The following entries cover 9 crystals of space group P6_3/mmc. Their maximum zone-centre phonon frequency without LO shift and lattice parameter a are calculated values, obtained with HSE06+D3 in VASP 6.6.1.

| crystal | max. phonon at Γ, no LO shift (cm⁻¹) | a (Å) |
|---|---|---|
| MoS2 | 498 | 3.135 |
| InS | 299 | 3.872 |
| InSe | 230 | 4.027 |
| GaS | 370 | 3.584 |
| AlS | 510 | 3.547 |
| MoSe2 | 373 | 3.263 |
| WSe2 | 323 | 3.266 |
| WS2 | 460 | 3.144 |
| GaSe | 312 | 3.758 |

The lattice parameter a and the maximum zone-centre phonon frequency without LO shift broadly move in opposite directions: where the former is larger, the latter is usually lower. One exception is AlS: its lattice parameter a of 3.547 Å is larger than the 3.263 Å of MoSe2, but its maximum zone-centre phonon frequency without LO shift, 510 cm⁻¹, is higher than that of MoSe2, 373 cm⁻¹.

In the series AlS 3.547 Å, GaS 3.584 Å, InS 3.872 Å, only one element changes, moving down a group, and the lattice parameter a rises at each step. In this table the largest lattice parameter a belongs to InSe (4.027 Å) and the smallest to MoS2 (3.135 Å).